**Point defects in crystals that contain bismuth: outward shift of the neighbours, defect formation energy and maximum shift of a host atom**

Each row gives outward shift of the neighbours, defect formation energy and maximum shift of a host atom for one of 12 point defects in crystals that contain bismuth. The values come from PET-OMAD-S calculations in UPET.

```
crystal	crystal structure	defect	mean outward shift of neighbours (Å)	defect formation energy (eV)	max. shift of a host atom (Å)
Pd9Sn2Bi	P4/mmm	Sn vacancy, cell of 23 atoms	-0.028	3.35	0.1
Rb2Mg2BiSb	P4mm	Sb-on-Bi antisite, cell of 24 atoms	-0.011	-0.29	0.0
LaBi	rock salt	La vacancy, cell of 31 atoms	0.019	1.49	0.1
KZnBi	P4/nmm	Bi-on-Zn antisite, cell of 24 atoms	0.203	0.59	0.2
Al2BiSb	Pm	Sb vacancy (site 1 of 3), cell of 23 atoms	-0.259	3.07	0.8
La3Pt3Bi4	I-43d	Pt-on-Bi antisite, cell of 40 atoms	0.060	1.02	0.2
Bi2Sb2Te5S	P1	Sb-on-Te antisite (site 1 of 5), cell of 30 atoms	-0.096	0.43	0.1
RuBiO3	R3c	Ru vacancy, cell of 29 atoms	0.115	-0.70	0.8
BaHfBiSb	R3m	Sb vacancy, cell of 27 atoms	0.422	2.75	0.4
La4Cu3Bi8	P-4m2	Cu vacancy (site 2 of 3), cell of 29 atoms	-0.083	-0.03	0.1
GaInBiSb	R3m	Sb vacancy, cell of 27 atoms	-0.764	1.30	3.1
Bi5SbTe9	–	Bi-on-Te antisite (site 7 of 9), sheet, cell of 30 atoms	-0.108	0.77	0.1
```

For these crystals, the outward shift of the neighbours and the defect formation energy appear unrelated. All defects are neutral, and their energies refer to atoms exchanged with the pure elements.